Listed here are 6 crystals that contain copper with their formation energy, refractive index and static permittivity, calculated with r2SCAN in the unnamed plane-wave code.

```
crystal,structure,formation energy (eV/atom),long-wavelength refractive index,static relative permittivity
CuBSe2,I-42d,-0.1863,2.973,9.90
MgCu2SiSe3S,Cm,-0.6929,2.624,9.03
TaCu3Se3S,R3m,-0.6367,2.531,6.67
CaCu2SiSeS3,Cm,-0.9683,2.521,10.53
TaCu3SeS3,R3m,-0.7081,2.455,6.31
AlCuS2,I-42d,-0.9920,2.449,7.92
```

The formation energy tends to be higher in crystals whose refractive index is higher. The tendency does not hold for MgCu2SiSe3S and TaCu3Se3S. Although the refractive index of MgCu2SiSe3S is higher (2.624 against 2.531), its formation energy is lower (−0.6929 eV/atom against −0.6367 eV/atom).